## Results for films that contain oxygen: band gap, electron affinity and ionisation energy

The table below lists the band gap, electron affinity and ionisation energy of 10 films that contain oxygen. I calculated all values with HSE06 in the unnamed plane-wave code. The geometries come from a prior relaxation with LDA.

| crystal | crystal structure | film | band gap (eV) | electron affinity (eV) | ionisation energy (eV) |
|---|---|---|---|---|---|
| CdO(10-10) | wurtzite | 15.5 Å | 1.166 | 5.10 | 6.3 |
| Ga2O3(001) | C2/m | 22.3 Å | 3.021 | 4.85 | 7.9 |
| ZrTi3O8(010) | Cmmm | 9.8 Å | 3.135 | 4.98 | 8.1 |
| TiO2(110) | rutile | 12.9 Å | 3.717 | 4.79 | 8.5 |
| ScInO3(11-20) | R-3 | 10.7 Å | 3.907 | 3.60 | 7.5 |
| La2YScO6(010) | Cm | 7.5 Å | 4.070 | 1.01 | 5.1 |
| Sr2HfSnO6(100) | I4/m | 11.3 Å | 4.437 | 2.62 | 7.1 |
| LaYO3(001) | C2/m | 5.7 Å | 4.530 | 1.22 | 5.7 |
| CaMoO4(001) | I4_1/a | 11.1 Å | 4.806 | 3.63 | 8.4 |
| LuTaO4(010) | Pc | 5.0 Å | 5.697 | 2.85 | 8.6 |

Crystals with a larger band gap mostly have a smaller electron affinity. I note an exception in CaMoO4(001) and La2YScO6(010): CaMoO4(001) has the larger band gap (4.806 eV, against 4.070 eV for La2YScO6(010)), while its electron affinity of 3.63 eV is larger than the 1.01 eV of La2YScO6(010). The band gap ranges from 1.166 eV for CdO(10-10) up to 5.697 eV for LuTaO4(010).